## Formation energy, maximum zone-centre phonon frequency without LO shift, volume per atom and minimum optical phonon frequency in crystals that contain cadmium

The table lists the formation energy, maximum zone-centre phonon frequency without LO shift, volume per atom and minimum optical phonon frequency of 11 crystals that contain cadmium, calculated with MACE-MPA-0 in MACE.

| crystal | structure | formation energy (eV/atom) | max. phonon at Γ, no LO shift (cm⁻¹) | volume per atom (Å³) | min. optical phonon at Γ (cm⁻¹) |
|---|---|---|---|---|---|
| Mg3CdO4 | C2/m | −2.36 | 528 | 10.68 | 137.6 |
| ZnCdTe2 | R3m | −0.48 | 158 | 33.24 | 32.1 |
| CdAl2O4 | spinel | −2.58 | 744 | 10.79 | 135.4 |
| Zn2CdTe2Se | Cm | −0.54 | 191 | 29.74 | 45.1 |
| Cd2GeSn2O8 | C2/m | −1.52 | 699 | 14.26 | 31.9 |
| CdCu2SiSeS3 | Cm | −0.48 | 449 | 20.51 | 53.1 |
| Ca2CdHgS4 | P3m1 | −1.13 | 298 | 29.23 | 15.7 |
| CdSi2 | R-3m | 0.28 | 368 | 20.60 | 73.2 |
| Li2LaCd | Heusler | −0.10 | 242 | 23.48 | 70.8 |
| CdCu3O4 | P3m1 | −0.66 | 480 | 12.80 | 33.7 |
| BaCdSO | Cmcm | −1.62 | 530 | 22.45 | −49.6 |

- ZnCdTe2 has the largest volume per atom in the table (33.24 Å³), and Mg3CdO4 has the smallest volume per atom (10.68 Å³).
- A larger volume per atom tends to come with a lower maximum zone-centre phonon frequency without LO shift.
- The trend does not always hold. Cd2GeSn2O8 has a larger volume per atom than Mg3CdO4 (14.26 Å³ against 10.68 Å³), yet its maximum zone-centre phonon frequency without LO shift is higher: 699 cm⁻¹ compared with 528 cm⁻¹.
- The mean volume per atom is 14.20 Å³ among the 5 crystals that contain oxygen and 26.13 Å³ among the others.

In the table, a negative phonon frequency stands for an imaginary one. Such a mode shows that the structure is unstable as given.